Computed values for point defects in crystals that contain cadmium: distance to the site's neighbours and change in volume per atom

Calculations with PBE in VASP 6.6.1 give the distance to the site's neighbours and change in volume per atom of the 11 point defects in crystals that contain cadmium listed in the table below.

| crystal | crystal structure | defect | mean distance to neighbours (Å) | change in volume (%) |
|---|---|---|---|---|
| Cd4TeS3 | Amm2 | 16.7% I | 3.06 | 7.2 |
| MgCdSn2Se4 | Cmmm | 25% Cl | 3.08 | 5.1 |
| ZnCdSeS | P3m1 | Bi-doped, cell of 32 atoms | 2.78 | 1.6 |
| AlInCdO4 | Imma | Tl-doped, cell of 28 atoms | 2.28 | 1.5 |
| Zn3Cd2Hg3S8 | P3m1 | 16.7% Au | 2.47 | 0.7 |
| CdPb3S4 | Pmmm | 8.33% Sb | 2.85 | 0.2 |
| MgZnCdO3 | P3m1 | Li-doped, cell of 24 atoms | 2.06 | -0.4 |
| MgZn3Cd2O6 | P3m1 | 16.7% Al | 1.92 | -0.6 |
| Al2CdTe4 | I4_1/amd | Ga-doped, cell of 28 atoms | 2.77 | -0.7 |
| Zn3CdSe2S2 | P3m1 | 25% P | 2.45 | -1.9 |
| ZnCdO2 | P3m1 | Cu-doped, cell of 36 atoms | 1.99 | -2.1 |

Crystals with a larger change in volume per atom tend to have a larger distance to the site's neighbours as well, though the rule is not without exceptions. Exceptions exist, and Tl-doped AlInCdO4 and Ga-doped Al2CdTe4 provide one. Although Tl-doped AlInCdO4 has the larger change in volume per atom of the two, 1.5 % against -0.7 %, its distance to the site's neighbours of 2.28 Å is smaller than that of Ga-doped Al2CdTe4, 2.77 Å. Averaged over the 6 crystals that contain zinc, the change in volume per atom comes to -0.5 %, compared with 2.7 % for the rest.